**Outward shift of the neighbours, defect formation energy and maximum shift of a host atom for a set of point defects in crystals that contain phosphorus**

Listed are 14 point defects in crystals that contain phosphorus together with their outward shift of the neighbours, defect formation energy and maximum shift of a host atom. The values were calculated in UPET with PET-OMat-S.

| crystal | crystal structure | defect | mean outward shift of neighbours (Å) | defect formation energy (eV) | max. shift of a host atom (Å) |
|---|---|---|---|---|---|
| Al2SbP | P-4m2 | Sb-on-P antisite, cell of 32 atoms | 0.230 | 0.8 | 0.231 |
| AlInAsP | R3m | Al-on-As antisite (next to 3 Al and 1 In), cell of 32 atoms | 0.072 | 2.9 | 0.096 |
| GaAlP2 | R3m | P-on-Al antisite, cell of 28 atoms | 0.024 | 3.0 | 0.037 |
| GaP | wurtzite | P-on-Ga antisite, cell of 36 atoms | -0.035 | 3.4 | 0.077 |
| GaInAsP | Pmm2 | P vacancy (next to 4 Ga), cell of 23 atoms | -0.060 | 2.5 | 0.939 |
| AlGa3P4 | Pmm2 | Ga vacancy (site 2 of 2), cell of 31 atoms | -0.113 | 4.5 | 0.115 |
| In6AsP5 | C222 | P vacancy (site 2 of 3), cell of 23 atoms | -0.114 | 2.1 | 0.400 |
| Al3As2P | I-4m2 | As vacancy, cell of 53 atoms | -0.117 | 3.7 | 0.225 |
| LiFeP | P4/nmm | P vacancy, cell of 23 atoms | -0.135 | 3.9 | 0.233 |
| Al2PN | P3m1 | P-on-Al antisite (4-fold site), cell of 36 atoms | -0.249 | 1.6 | 0.249 |
| SrIn2P2 | P6_3/mmc | P vacancy, cell of 29 atoms | -0.252 | 2.1 | 0.256 |
| In2SbP | R3m | Sb vacancy, cell of 27 atoms | -0.288 | 1.3 | 0.565 |
| Al3GaAsP3 | Cm | Al vacancy (next to 2 As and 2 P), −1% biaxial strain in the (001) plane, cell of 31 atoms | -0.298 | 4.0 | 0.510 |
| Ga6Sb2As3P | P3m1 | As vacancy (site 1 of 3), cell of 35 atoms | -0.669 | 2.3 | 2.689 |

With 0.230 Å, the Sb-on-P antisite in Al2SbP shows the largest outward shift of the neighbours of the set, while the As vacancy in Ga6Sb2As3P, with -0.669 Å, shows the smallest. A tendency can be seen for the maximum shift of a host atom to be smaller in those crystals whose outward shift of the neighbours is larger. One departure from this pattern concerns the P vacancy in GaInAsP and the P-on-Al antisite in Al2PN. The outward shift of the neighbours of the P vacancy in GaInAsP is larger (-0.060 Å against -0.249 Å), while its maximum shift of a host atom is larger (0.939 Å against 0.249 Å).